**Screening of single layers that contain chlorine by band gap and maximum atomic spin moment**

This table brings together the band gap and maximum atomic spin moment of 6 single layers that contain chlorine. The numbers come from calculations with HSEsol in VASP 6.6.1. The crystal structures were relaxed beforehand with PBEsol.

```json
[
  {"crystal": "LaNdCl4", "band gap (eV)": 0.00, "max. spin moment of an atom (μB)": 3.498},
  {"crystal": "CrPCl", "band gap (eV)": 1.67, "max. spin moment of an atom (μB)": 2.856},
  {"crystal": "CrBr2Cl", "band gap (eV)": 3.40, "max. spin moment of an atom (μB)": 3.001},
  {"crystal": "Cr2Br3Cl3", "band gap (eV)": 3.49, "max. spin moment of an atom (μB)": 2.986},
  {"crystal": "Cr2BrCl5", "band gap (eV)": 3.74, "max. spin moment of an atom (μB)": 2.958},
  {"crystal": "NiCl2O8", "band gap (eV)": 5.35, "max. spin moment of an atom (μB)": 1.747}
]
```

There is a general tendency for a larger maximum atomic spin moment to come with a smaller band gap, with some exceptions. Not every crystal fits, though. Cr2Br3Cl3 has a maximum atomic spin moment of 2.986 μB against 2.856 μB for CrPCl, but its band gap, at 3.49 eV, is larger than the 1.67 eV of CrPCl. LaNdCl4 stands out with the largest maximum atomic spin moment in the table (3.498 μB), and NiCl2O8 has the smallest maximum atomic spin moment (1.747 μB).